### Table of elastic constant C33 and effective hole mass for crystals that contain sulfur

We ran PBE+D3(BJ) calculations in GPAW for 12 crystals that contain sulfur, and the table gives their elastic constant C33 and effective hole mass.

| crystal | structure | C33 (GPa) | hole mass (mₑ) |
|---|---|---|---|
| MoSeS | R3m | 61 | 0.8 |
| WS2 | R3m | 60 | 0.6 |
| MoS2 | R3m | 58 | 0.7 |
| Zr2SeS3 | P3m1 | 49 | 0.3 |
| ZrS2 | CdI2 type | 48 | 0.6 |
| Hf2Se3S | P-3m1 | 46 | 0.4 |
| In2SeS | P-3m1 | 40 | 0.2 |
| ZrSnS4 | P-3m1 | 39 | 0.7 |
| GaInS2 | R3m | 38 | 0.3 |
| HfSnS4 | P-3m1 | 38 | 0.7 |
| Ga2SeS | P3m1 | 36 | 0.3 |
| Pt2SnS6 | P-31m | 26 | 0.7 |

- We see no clear relation between the effective hole mass and the elastic constant C33 here.
- Of all entries, MoSeS has the highest elastic constant C33 (61 GPa) and Pt2SnS6 the lowest elastic constant C33 (26 GPa).
- Of the crystals in the table, 3 contain tin. Their mean elastic constant C33 is 34 GPa, and that of the others is 48 GPa.